Calculated outward shift of the neighbours and defect formation energy of selenium vacancies in crystals that contain sulfur

Listed here are 9 selenium vacancies in crystals that contain sulfur with their outward shift of the neighbours and defect formation energy, all calculated at the MACE-MPA-0+D3(BJ) level using MACE.

```
crystal,crystal structure,defect,mean outward shift of neighbours (Å),defect formation energy (eV)
Hf2SeS3,P3m1,"Se vacancy, cell of 23 atoms",0.1,3.142
Ga3InSeS3,P3m1,"Se vacancy, cell of 31 atoms",0.4,2.745
Ga8Se5S3,P3m1,"Se vacancy (site 5 of 5), cell of 47 atoms",-0.4,2.522
WMoSe2S2,P-6m2,"Se vacancy, cell of 23 atoms",-0.1,2.603
MoSeS,P3m1,"Se vacancy (site 4 of 4), cell of 35 atoms",0.0,2.666
Cd3SeS2,P3m1,"Se vacancy, cell of 23 atoms",-0.3,2.659
SnSeS,P3m1,"Se vacancy (site 2 of 2), cell of 23 atoms",0.0,1.382
Hf2Se3S,P3m1,"Se vacancy (site 1 of 6), cell of 35 atoms",0.3,3.192
ZrHfSe2S2,P3m1,"Se vacancy (next to 3 Zr), cell of 23 atoms",0.1,2.743
```

The largest outward shift of the neighbours belongs to the Se vacancy in Ga3InSeS3 (0.4 Å), the smallest outward shift of the neighbours to the Se vacancy in Ga8Se5S3 (-0.4 Å). The defect formation energy generally follows the outward shift of the neighbours: where one is larger, the other is usually higher. One exception is the Se vacancy in SnSeS, whose outward shift of the neighbours of 0.0 Å is larger than the -0.3 Å of the Se vacancy in Cd3SeS2, whilst its defect formation energy, 1.382 eV, is lower than 2.659 eV. The defects are neutral, and their energies are for atoms exchanged with the pure elements.